### Calculated volume per atom and formation energy of crystals of space group P6_3mc that contain carbon

In VASP, with PBEsol, the volume per atom and formation energy were calculated for 6 crystals of space group P6_3mc that contain carbon, and the table reports the results.

```
crystal  volume per atom (Å³)  formation energy (eV/atom)
ZrTiC2                  12.86                     -0.3896
TiGeC2                  12.42                      0.1947
AgCSN                   21.62                      0.2578
CuCSN                   16.65                      0.1441
VBC2                     8.78                      0.4188
AuCSN                   20.59                      0.4515
```

No clear link between the formation energy and the volume per atom appears among these crystals. Along the series CuCSN 0.1441 eV/atom, AgCSN 0.2578 eV/atom, AuCSN 0.4515 eV/atom, where one element moves down its group, the formation energy rises at each step. Of all entries, AuCSN shows the highest formation energy and ZrTiC2 the lowest, with 0.4515 eV/atom and -0.3896 eV/atom respectively.